# Crystals of space group Pnma: volume per atom, lattice parameter b and formation energy

For 10 crystals of space group Pnma, the table gives volume per atom, lattice parameter b and formation energy. The values come from PET-MAD-S 1.6+D3(BJ) calculations that I run in UPET.

```
crystal  volume per atom (Å³)  b (Å)  formation energy (eV/atom)
TiPtSi                 14.536   3.80                      −1.102
SrF2                   14.584   3.77                      −4.290
Sr2ZnS3                23.170   4.05                      −2.051
Sb2S3                  24.512   3.85                      −0.388
BiSbS3                 24.661   3.94                      −0.463
BiSCl                  25.755   4.01                      −0.881
Sb2Se3                 27.863   3.99                      −0.288
SbSI                   29.968   4.09                      −0.541
SbSeI                  31.935   4.14                      −0.484
Sb2Te3                 33.528   4.21                      −0.114
```

The formation energy ranges from −4.290 eV/atom for SrF2 up to −0.114 eV/atom for Sb2Te3. I see a tendency for the formation energy to be higher in crystals whose volume per atom is larger. Against this tendency, SbSI has a larger volume per atom than Sb2S3 (29.968 Å³ against 24.512 Å³) and yet a lower formation energy (−0.541 eV/atom against −0.388 eV/atom). I find the same kind of exception when I compare SbSeI with Sb2Se3. With 31.935 Å³ against 27.863 Å³, SbSeI has the larger volume per atom, and still its formation energy is lower: −0.484 eV/atom, where Sb2Se3 gives −0.288 eV/atom. Averaged over the crystals that contain antimony, 6 in all, the formation energy is −0.380 eV/atom. For the rest it is −2.081 eV/atom.